Listed below are 10 films that contain scandium together with their mean nearest-neighbour distance and band gap. Each value is the result of a PBE calculation performed in the unnamed plane-wave code.

| crystal | crystal structure | film | mean nearest-neighbour distance (Å) | band gap (eV) |
|---|---|---|---|---|
| YScIn2N4(11-20) | – | 7 Å, Y at the surface | 2.12 | 1.157 |
| NaY2ScS4(010) | C2/m | 3.9 Å | 2.59 | 0.000 |
| Sc2AlN3(110) | I4/mmm | 6.6 Å | 2.07 | 0.871 |
| Sc4InN5(110) | I4/mmm | 9.1 Å | 2.20 | 0.904 |
| ScTaFeCo(110) | P4mm | 6.5 Å | 2.55 | 0.000 |
| ScAlO3(11-20) | R3c | 7.7 Å | 1.89 | 3.736 |
| YSc2N3(010) | C2/m | 9.9 Å | 2.15 | 0.622 |
| ScInN2(11-20) | R-3m | 8.2 Å | 2.20 | 0.000 |
| Sc3In2N5(001) | – | 11 Å, In at the surface | 2.25 | 0.278 |
| ScAuSn(110) | half-Heusler | 11.5 Å | 2.78 | 0.000 |

There is a general tendency for the band gap to be smaller in crystals with a larger mean nearest-neighbour distance. One departure from the trend concerns Sc4InN5(110) and YSc2N3(010). With a mean nearest-neighbour distance of 2.20 Å, Sc4InN5(110) lies above YSc2N3(010) at 2.15 Å, but its band gap, 0.904 eV, is larger than that of YSc2N3(010), 0.622 eV. The largest mean nearest-neighbour distance in the table belongs to ScAuSn(110) (2.78 Å), the smallest to ScAlO3(11-20) (1.89 Å).